# Calculated density, volume per atom and maximum zone-centre phonon frequency without LO shift of crystals of space group R-3m that contain chlorine

For 8 crystals of space group R-3m that contain chlorine we calculated the density, volume per atom and maximum zone-centre phonon frequency without LO shift with SevenNet-0 in SevenNet. The values are set out in the following table. Mean atomic mass is included for reference. It is set by the formula and is not a calculated quantity.

| crystal | density (g/cm³) | mean atomic mass (u) | volume per atom (Å³) | max. phonon at Γ, no LO shift (cm⁻¹) |
|---|---|---|---|---|
| Cs2ClF | 3.74 | 80 | 35.553 | 157.80 |
| LiCuCl2 | 3.51 | 35 | 16.706 | 282.54 |
| Cs4TiGeCl12 | 3.00 | 60 | 33.101 | 328.75 |
| Na2V3Cl8 | 2.55 | 37 | 24.123 | 255.42 |
| LiAuCl2 | 5.83 | 69 | 19.574 | 263.54 |
| Na2Hf3Cl8 | 4.76 | 67 | 23.211 | 268.40 |
| Au2ClO3 | 8.20 | 80 | 16.122 | 511.84 |
| CsLaCl4 | 3.31 | 69 | 34.609 | 214.43 |

The maximum zone-centre phonon frequency without LO shift ranges from 157.80 cm⁻¹ for Cs2ClF to 511.84 cm⁻¹ for Au2ClO3. Broadly, volume per atom and maximum zone-centre phonon frequency without LO shift move in opposite directions: where the volume per atom is larger, the maximum zone-centre phonon frequency without LO shift is usually lower. Compare Cs4TiGeCl12 with LiAuCl2: volume per atom 33.101 Å³ against 19.574 Å³, maximum zone-centre phonon frequency without LO shift 328.75 cm⁻¹ against 263.54 cm⁻¹. Here the larger volume per atom comes with a higher maximum zone-centre phonon frequency without LO shift, contrary to the tendency.